Computed elastic constant C44 and elastic constant C12 for crystals of two elements

In a series of VASP calculations with r2SCAN+rVV10, the elastic constant C44 and elastic constant C12 were determined for 8 crystals of two elements, and the table summarizes the outcome.

| crystal | structure | C44 (GPa) | C12 (GPa) |
|---|---|---|---|
| ScIn3 | Cu3Au type | 25.53 | 46.74 |
| Mg2Sn | antifluorite | 39.45 | 27.08 |
| AlNi | CsCl type | 137.58 | 150.40 |
| ZrIn3 | Cu3Au type | 27.12 | 74.49 |
| CuPd | CsCl type | 99.55 | 168.10 |
| VB2 | P6/mmm | 237.29 | 123.21 |
| Ru3Mo | Cu3Au type | 237.65 | 252.35 |
| TiNi3 | Cu3Au type | 134.52 | 164.39 |

On the whole, the elastic constant C12 is higher where the elastic constant C44 is higher, even if not every pair of crystals follows this pattern. Not all crystals follow the trend, as VB2 and CuPd show. The elastic constant C44 is higher for VB2 (237.29 GPa versus 99.55 GPa), but the elastic constant C12 of VB2, 123.21 GPa, is lower than that of CuPd, 168.10 GPa.